**Calculated minimum direct gap and ionisation energy of films that contain cadmium**

Using MS2 as implemented in VASP, we obtain the minimum direct gap and ionisation energy of 6 films that contain cadmium, shown in the table. The calculations start from structures relaxed with r2SCAN.

```
crystal          crystal structure    film  minimum direct gap (eV)  ionisation energy (eV)
CdHgSeS(11-20)                 R3m   8.5 Å                      1.3                     5.8
CdSe(10-10)               wurtzite  11.4 Å                      1.4                     5.8
CdPbTeSe(11-20)                R3m   8.5 Å                      1.6                     5.0
Zn2CdSeS2(100)               I-4m2   9.9 Å                      2.1                     5.9
Cd2SeS(11-20)                 P3m1   6.3 Å                      2.2                     6.1
MgCdSeS(11-20)                P3m1  10.4 Å                      2.4                     6.0
```

In most cases, the crystal with the larger minimum direct gap also has the higher ionisation energy. CdPbTeSe(11-20) departs from this trend: its minimum direct gap is larger than that of CdHgSeS(11-20) (1.6 eV against 1.3 eV), yet its ionisation energy is lower (5.0 eV against 5.8 eV). The minimum direct gap ranges from 1.3 eV for CdHgSeS(11-20) to 2.4 eV for MgCdSeS(11-20).